This table contains 10 films with (100) faces. Their ionisation energy, minimum direct gap, surface energy and electron affinity were computed in GPAW with r2SCAN.

```
crystal,crystal structure,film,ionisation energy (eV),minimum direct gap (eV),surface energy (J/m²),electron affinity (eV)
Al2PN(100),P-4m2,5.3 Å,4.8,1.250,1.32,4.22
HfO2(100),I4_1/amd,6.0 Å,6.7,4.748,1.26,2.16
In2O3(100),C2/m,11.6 Å,6.5,1.239,0.98,5.30
BPS4(100),I-4,10.6 Å,5.8,2.558,0.63,3.35
SiO2(100),P4_12_12,7.6 Å,8.2,6.577,0.61,1.67
In3As2P(100),I-4m2,8.5 Å,5.2,1.253,0.61,3.96
Cd5Se4S(100),Immm,7.9 Å,5.3,0.459,0.57,4.83
SrHBr(100),P4/nmm,10.5 Å,5.5,4.265,0.51,1.20
ZnCdHgTe3(100),Imm2,9.0 Å,5.3,1.470,0.23,3.85
Ca3H2I4(100),I4/mmm,13.4 Å,6.4,3.009,0.17,3.37
```

For SiO2(100) a minimum direct gap of 6.577 eV was obtained, the largest in the set, and for Cd5Se4S(100) one of 0.459 eV, the smallest. A tendency is seen for the electron affinity to fall as the minimum direct gap rises: a larger minimum direct gap mostly goes with a smaller electron affinity. Against the trend, a larger minimum direct gap is found for HfO2(100) than for SrHBr(100) (4.748 eV and 4.265 eV), whereas the electron affinity of HfO2(100) is larger: 2.16 eV, compared with 1.20 eV.